Point defects in crystals that contain titanium, with change in volume per atom, density of states near the Fermi level and distance to the site's neighbours

Here are 9 point defects in crystals that contain titanium. The change in volume per atom, density of states near the Fermi level and distance to the site's neighbours in each row come from r2SCAN calculations run in the unnamed plane-wave code.

| crystal | crystal structure | defect | change in volume (%) | DOS within 0.4 eV of the Fermi level (states/eV per atom) | mean distance to neighbours (Å) |
|---|---|---|---|---|---|
| Ti3C2F | P-4m2 | 12.5% N | -0.6 | 0.644 | 2.179 |
| Ti6NbN7 | R-3m | 4.76% C | 0.3 | 0.408 | 2.126 |
| Ti | hcp | Sb-doped, cell of 36 atoms | 0.4 | 1.151 | 2.921 |
| Ti10Ga6C | P-31m | 10% Ta | 0.5 | 0.777 | 2.697 |
| TiCrC2 | R-3m | Ta-doped, cell of 28 atoms | 1.4 | 0.495 | 2.162 |
| Ti4TaAl2C3 | R3m | S-doped, cell of 40 atoms | 1.4 | 0.349 | 2.271 |
| TiN | rock salt | 6.25% Pd | 1.5 | 0.471 | 2.244 |
| TiTa3C3 | R3m | 4.76% P | 1.7 | 0.392 | 2.359 |
| TiC | rock salt | Se-doped, cell of 54 atoms | 2.5 | 0.172 | 2.369 |

Crystals with a larger change in volume per atom mostly have a lower density of states near the Fermi level. Ti3C2F with 12.5% N and Sb-doped Ti are one counterexample. The change in volume per atom of Sb-doped Ti (0.4 %) is larger than that of Ti3C2F with 12.5% N (-0.6 %), but the density of states near the Fermi level of Sb-doped Ti (1.151 states/eV per atom) is higher than that of Ti3C2F with 12.5% N (0.644 states/eV per atom).

Ti10Ga6C with 10% Ta and Ti6NbN7 with 4.76% C also break the tendency. Ti10Ga6C with 10% Ta has the larger change in volume per atom of the two, 0.5 % against 0.3 %, while its density of states near the Fermi level of 0.777 states/eV per atom is higher than the 0.408 states/eV per atom of Ti6NbN7 with 4.76% C. The change in volume per atom ranges from -0.6 % for Ti3C2F with 12.5% N up to 2.5 % for Se-doped TiC.